Below are mean nearest-neighbour distance and density of 9 crystals of space group P-6m2, calculated with PET-OMat-S using UPET. Unlike the other columns, the mean atomic mass needs no calculation beyond the formula.

| crystal | mean nearest-neighbour distance (Å) | density (g/cm³) | mean atomic mass (u) |
|---|---|---|---|
| RbCa4AsO3 | 2.40 | 2.71 | 41 |
| Sc4AlGeC2 | 2.48 | 3.63 | 38 |
| KZnSb | 3.02 | 3.84 | 75 |
| Y4Sb2S3 | 2.82 | 4.61 | 77 |
| VMnC2 | 2.03 | 6.36 | 32 |
| La4N2O3 | 2.45 | 6.37 | 70 |
| TaInS2 | 2.58 | 6.97 | 90 |
| NiPd2RuGe2 | 2.52 | 10.07 | 86 |
| Ag3Ir | 2.81 | 12.90 | 129 |

As a rule, the entries with a higher mean atomic mass are also those with a larger mean nearest-neighbour distance. The trend does not hold for TaInS2 and KZnSb. Although the mean atomic mass of TaInS2 is higher (90 u versus 75 u), its mean nearest-neighbour distance is smaller (2.58 Å versus 3.02 Å). The mean nearest-neighbour distance is largest for KZnSb and smallest for VMnC2, at 3.02 Å and 2.03 Å respectively.